The table below lists density of states near the Fermi level and degree of spin polarisation near the Fermi level for 8 crystals that contain silver. All values were calculated with r2SCAN in VASP. Structural relaxation was done separately, with PBEsol.

| crystal | DOS within 0.2 eV of the Fermi level (states/eV per atom) | degree of spin polarisation (%) |
|---|---|---|
| Ag3Ru (Cmmm) | 0.54 | 37 |
| NiAg (R-3m) | 0.88 | 62 |
| AlCoAg (P3m1) | 0.33 | 4 |
| HfTiAg3 (P4mm) | 0.38 | 1 |
| Ag3IrN (Pm-3m) | 0.62 | 53 |
| NiAg (P4/mmm) | 1.02 | 67 |
| Ni3Ag2 (R-3m) | 0.83 | 65 |
| Co5CuAg2 (P3m1) | 0.57 | 54 |

As a general tendency, the density of states near the Fermi level is higher in crystals whose degree of spin polarisation near the Fermi level is higher. Compare AlCoAg and HfTiAg3: the degree of spin polarisation near the Fermi level is higher for AlCoAg (4 % against 1 %), while the density of states near the Fermi level of AlCoAg is lower (0.33 states/eV per atom against 0.38 states/eV per atom).